This table gives calculated ionisation energy and band gap of 9 sheets that contain gallium. The calculations were done with HSE06 in VASP 6.6.1. All structures were taken from an earlier relaxation with PBE+D3(BJ).

```
crystal                            form  ionisation energy (eV)  band gap (eV)
GaS                        single layer                    6.86           3.36
GaSe      turned 180°, Se over a hollow                    5.88           2.32
Ga2SeS                         4 layers                    5.81           2.25
GaInTe2                    single layer                    5.80           2.19
GaInSeS                        2 layers                    6.34           2.04
Ga5InTe6                   single layer                    5.35           2.03
GaCuBr4                    single layer                    6.25           1.74
GaGeTe                     single layer                    5.36           1.59
GaTe                           3 layers                    4.99           1.18
```

At 6.86 eV, the ionisation energy of GaS is the highest in the table. At 4.99 eV, that of GaTe is the lowest. Crystals with higher ionisation energies mostly have larger band gaps as well. GaCuBr4 and GaInTe2 go against this. GaCuBr4 has the higher ionisation energy (6.25 eV against 5.80 eV), yet its band gap, 1.74 eV, is smaller than that of GaInTe2, 2.19 eV.